The maximum zone-centre phonon frequency without LO shift, formation energy and elastic constant C11 of some crystals that contain molybdenum

For 17 crystals that contain molybdenum, we worked out the maximum zone-centre phonon frequency without LO shift, formation energy and elastic constant C11. The method was PBEsol, and the program was the unnamed code. The table shows the values.

| crystal | max. phonon at Γ, no LO shift (cm⁻¹) | formation energy (eV/atom) | C11 (GPa) |
|---|---|---|---|
| GaMo2C (R3m) | 663.4 | −0.193 | 351.3 |
| AlCuWMo (F-43m) | 296.7 | 0.177 | 224.3 |
| PtRhMo2 (P4mm) | 270.2 | −0.172 | 521.7 |
| NbMo3N4 (P-6m2) | 620.2 | −0.768 | 629.5 |
| TaNbMoC3 (I4mm) | 674.1 | −0.417 | 623.1 |
| NbVMo2 (P4/mmm) | 283.6 | −0.089 | 342.9 |
| Zr2Mo2SiC3 (P6_3mc) | 648.6 | −0.540 | 406.0 |
| TaNbMo (P3m1) | 212.0 | −0.085 | 307.6 |
| V3MoN4 (P-6m2) | 686.4 | −1.186 | 696.5 |
| VMo3 (Fm-3m) | 279.1 | −0.103 | 471.2 |
| Ti3Mo2 (R-3m) | 251.7 | −0.118 | 241.8 |
| WMo3N4 (P-3m1) | 610.3 | −0.530 | 659.5 |
| V3Mo (P4/mmm) | 295.5 | −0.065 | 261.6 |
| TaMo2N3 (R32) | 560.7 | −0.783 | 639.0 |
| Nb4WMo5 (P4/mmm) | 264.7 | −0.113 | 437.1 |
| TiVMoC2 (R3m) | 690.8 | −0.549 | 470.8 |
| TaRh6Mo (P-6m2) | 252.1 | −0.441 | 516.3 |

Of all the crystals, V3MoN4 has the highest elastic constant C11 (696.5 GPa). AlCuWMo has the lowest elastic constant C11 (224.3 GPa). The formation energy and the elastic constant C11 tend to move in opposite directions. A crystal with a higher formation energy usually has a lower elastic constant C11. Compare PtRhMo2 with Zr2Mo2SiC3. The formation energy is higher for PtRhMo2 (−0.172 eV/atom) than for Zr2Mo2SiC3 (−0.540 eV/atom). But the elastic constant C11 of PtRhMo2 (521.7 GPa) is higher than that of Zr2Mo2SiC3 (406.0 GPa). The mean elastic constant C11 is 656.1 GPa for the 4 crystals that contain nitrogen. It is 398.1 GPa for the other crystals. A similar formation energy does not mean a similar elastic constant C11. Zr2Mo2SiC3 and WMo3N4 have −0.540 eV/atom and −0.530 eV/atom for formation energy. For elastic constant C11 they have 406.0 GPa and 659.5 GPa.